## The heat capacity at 300 K, entropy at 298 K and volume per atom of crystals that contain boron

For 10 crystals that contain boron, the heat capacity at 300 K, entropy at 298 K and volume per atom were calculated with PBEsol using VASP, and the results are collected in the following table.

```
crystal	isobaric heat capacity at 300 K (J/(K·mol of atoms))	entropy at 298 K (J/(K·mol of atoms))	volume per atom (Å³)
GaBSb2 (P-4m2)	21.95	30	22.8
AlBSb2 (R3m)	21.54	28	23.4
LaRu3B2 (P6/mmm)	22.03	28	13.3
CuBSe2 (I-42d)	21.36	27	16.6
InBP2 (R3m)	20.55	23	17.9
Ta3B2 (P4/mbm)	20.32	22	12.4
HfNb3B8 (P6/mmm)	16.38	13	9.2
YZr3B8 (P6/mmm)	16.54	12	10.5
AlB2 (P6/mmm)	16.22	12	8.5
ScB3N4 (P-43m)	13.69	9	7.7
```

Among all entries, the largest volume per atom is found for AlBSb2 and the smallest volume per atom for ScB3N4, with values of 23.4 Å³ and 7.7 Å³ respectively. Sorting the crystals by volume per atom reveals a general tendency for the entropy at 298 K to be higher where the volume per atom is larger. The trend does not hold for every pair. For InBP2 the volume per atom is 17.9 Å³, larger than the 13.3 Å³ of LaRu3B2, but the entropy at 298 K of InBP2 is 23 J/(K·mol of atoms), which is lower than the 28 J/(K·mol of atoms) found for LaRu3B2.